# Computed maximum atomic spin moment and gap between filled and empty levels of point defects in crystals that contain silicon

The following table holds the maximum atomic spin moment and gap between filled and empty levels of 6 point defects in crystals that contain silicon. All values come from calculations with PBEsol+D3(BJ) in VASP. We take the crystal structures as relaxed with r2SCAN and do not relax them again.

| crystal | crystal structure | defect | max. spin moment of an atom (μB) | gap between filled and empty levels (eV) |
|---|---|---|---|---|
| Si3GeO8 | C2 | F interstitial, cell of 25 atoms | 0.52 | 0.76 |
| SnSiO4 | C222_1 | Bi-doped, cell of 24 atoms | 0.24 | 0.37 |
| SiGeN2O | Cm | Sb-doped, cell of 35 atoms | 0.22 | 0.36 |
| SiC | P6_3mc | 6.25% Ag | 0.17 | 0.00 |
| SiGe3O8 | C2 | Al-doped, cell of 24 atoms | 0.16 | 0.09 |
| K6Si2O7 | P2_1/c | H interstitial, cell of 31 atoms | 0.10 | 0.03 |

The maximum atomic spin moment and the gap between filled and empty levels tend to move together: where the maximum atomic spin moment is larger, the gap between filled and empty levels is usually larger too. A case that does not fit is the comparison of SiC with 6.25% Ag (maximum atomic spin moment 0.17 μB, gap between filled and empty levels 0.00 eV) with Al-doped SiGe3O8 (maximum atomic spin moment 0.16 μB, gap between filled and empty levels 0.09 eV), where the larger maximum atomic spin moment is accompanied by a smaller gap between filled and empty levels. The largest value of the maximum atomic spin moment belongs to the F interstitial in Si3GeO8 (0.52 μB) and the smallest to the H interstitial in K6Si2O7 (0.10 μB). The mean maximum atomic spin moment is 0.30 μB among the 3 crystals that contain germanium and 0.17 μB among the others.